### Mean nearest-neighbour distance, Poisson's ratio and estimated Vickers hardness of crystals that contain nitrogen

The following table gives calculated values for the mean nearest-neighbour distance, Poisson's ratio and estimated Vickers hardness of 11 crystals that contain nitrogen. All values come from GFN1-xTB calculations performed in tblite 0.8.0.

```
crystal       structure  mean nearest-neighbour distance (Å)  Poisson's ratio  estimated Vickers hardness (GPa)
Al6As3P2N          P31m                                 2.22           0.3066                              4.74
GaIn3AsN3          Amm2                                 2.16           0.3488                              3.70
B5P4N               R3m                                 1.86           0.2164                             19.52
Si5CN8              I-4                                 1.67           0.2958                             17.18
AlGa5As5N            Pm                                 2.34           0.2875                              4.54
B4As3N            P-43m                                 1.84           0.1814                             22.46
B4PN3                Cm                                 1.64           0.1795                             35.35
Al2In3P4N           R3m                                 2.39           0.3251                              4.02
Al4Ga4As5PN2         Cm                                 2.19           0.2715                              5.22
Al4As2PN            R3m                                 2.24           0.3450                              3.79
Al5P4N              R3m                                 2.28           0.2907                              5.29
```

A higher estimated Vickers hardness is usually accompanied by a smaller mean nearest-neighbour distance in this table. Not every pair follows the trend. Al5P4N, whose estimated Vickers hardness is higher than that of GaIn3AsN3 (5.29 GPa versus 3.70 GPa), has a mean nearest-neighbour distance of 2.28 Å, which is larger than the 2.16 Å found for GaIn3AsN3. Similarly, whereas AlGa5As5N has a higher estimated Vickers hardness than Al4As2PN (4.54 GPa and 3.79 GPa respectively), the mean nearest-neighbour distance of AlGa5As5N is larger than that of Al4As2PN, with values of 2.34 Å and 2.24 Å. Of all the entries, Al2In3P4N shows the largest mean nearest-neighbour distance (2.39 Å) and B4PN3 the smallest (1.64 Å). Calculations of this kind do not show whether all of these crystals can be made, and some of them exist only on paper.